# Change in volume per atom, maximum gap near the Fermi level and distance to the site's neighbours of point defects in crystals that contain aluminium

For 7 point defects in crystals that contain aluminium, the change in volume per atom, maximum gap near the Fermi level and distance to the site's neighbours were calculated with PBEsol+D3(BJ), using GPAW, and the results are collected in the following table.

```
crystal      crystal structure                      defect  change in volume (%)  max. gap near the Fermi level (eV)  mean distance to neighbours (Å)
AlGaIn2P4                   Pm                      25% Si                   2.3                               0.304                            2.495
Al5GaAs3P3                P3m1   S-doped, cell of 36 atoms                  -0.3                               0.841                            2.419
AlGa2AsP2                 P3m1  Ge-doped, cell of 24 atoms                   0.1                               0.757                            2.419
Al2Ga4As3P3               P3m1  Si-doped, cell of 36 atoms                   0.4                               0.886                            2.393
GaAlP2                    P3m1  Si-doped, cell of 36 atoms                   0.5                               1.160                            2.388
Al2Ga3InP6                Pmm2                     16.7% S                   0.0                               1.112                            2.364
Al5GaN6                     R3                     16.7% C                   2.8                               2.754                            1.969
```

On the whole, the crystals with the larger distance to the site's neighbours are those with the smaller maximum gap near the Fermi level. Not every pair follows this pattern. For Si-doped GaAlP2 the distance to the site's neighbours is 2.388 Å and for Al2Ga3InP6 with 16.7% S it is 2.364 Å, so Si-doped GaAlP2 has the larger distance to the site's neighbours, yet the maximum gap near the Fermi level of Si-doped GaAlP2, 1.160 eV, is larger than the 1.112 eV of Al2Ga3InP6 with 16.7% S. The largest distance to the site's neighbours is found for AlGaIn2P4 with 25% Si and the smallest for Al5GaN6 with 16.7% C.